Collected here are 9 crystals of space group Fmm2 together with their Young's modulus and lattice parameter c, as calculated in VASP with PBEsol.

| crystal | Young's modulus (GPa) | c (Å) |
|---|---|---|
| MgCu2SiSe2S2 | 71.6 | 10.43 |
| Mg6SbAs2P | 65.1 | 12.64 |
| CsRbPt3S4 | 24.8 | 13.28 |
| Al2B2P3N | 202.7 | 9.77 |
| Zn2Cd2SeS3 | 62.4 | 11.44 |
| Si2GeSn | 82.7 | 10.33 |
| Si3Ge2C3 | 281.4 | 9.37 |
| Si3Ge | 110.5 | 9.55 |
| Al2Ga2SbAs3 | 94.8 | 11.55 |

The Young's modulus and the lattice parameter c largely run against each other: a higher Young's modulus usually comes with a smaller lattice parameter c. Not every pair fits, however. Compared with MgCu2SiSe2S2, Al2Ga2SbAs3 has the higher Young's modulus, 94.8 GPa against 71.6 GPa, and still its lattice parameter c of 11.55 Å is larger than the 10.43 Å of MgCu2SiSe2S2.

The highest Young's modulus belongs to Si3Ge2C3 (281.4 GPa) and the lowest to CsRbPt3S4 (24.8 GPa). The mean Young's modulus is 52.9 GPa for the 3 crystals that contain sulfur and 139.5 GPa for those that do not.